Using VASP at the PBEsol level, the formation energy, density and mean nearest-neighbour distance were obtained for 15 crystals of space group P-6m2 that contain germanium. They are listed below. The mean atomic mass is not a calculated result. It follows from the formula.

| crystal | formation energy (eV/atom) | density (g/cm³) | mean nearest-neighbour distance (Å) | mean atomic mass (u) |
|---|---|---|---|---|
| Ti2GeO3 | -2.17 | 5.49 | 2.14 | 36.06 |
| ZnGeN2 | 0.21 | 6.23 | 1.98 | 41.51 |
| Zn3Ge3B2C2 | 0.67 | 5.98 | 2.08 | 45.97 |
| Ti2SiGe | -0.44 | 4.82 | 2.57 | 49.11 |
| SrScGeH | -0.61 | 4.23 | 2.44 | 51.55 |
| Co4SiGe | -0.31 | 8.70 | 2.30 | 56.07 |
| AlInGe4N2 | 0.22 | 5.63 | 2.37 | 57.54 |
| TiCo6Si2Ge4 | -0.48 | 7.90 | 2.38 | 57.55 |
| ZrCo6Si2Ge4 | -0.51 | 8.15 | 2.40 | 60.89 |
| HfCo6Si2Ge4 | -0.50 | 9.10 | 2.39 | 67.60 |
| Fe6Si2GeSn3 | -0.14 | 7.56 | 2.45 | 68.33 |
| ZrCo6Ge5Sn | -0.37 | 8.95 | 2.45 | 71.28 |
| CaHgGeSb2 | -0.18 | 6.21 | 2.81 | 111.36 |
| Pd2Pt2SiGe | -0.38 | 13.50 | 2.54 | 117.29 |
| ZrIr6Si3Ge3 | -0.39 | 13.01 | 2.49 | 118.98 |

The mean atomic mass and the mean nearest-neighbour distance tend to rise together. Compare HfCo6Si2Ge4 with Ti2SiGe: the mean atomic mass is 67.60 u and 49.11 u respectively, so HfCo6Si2Ge4 has the higher mean atomic mass, yet its mean nearest-neighbour distance is smaller (2.39 Å against 2.57 Å).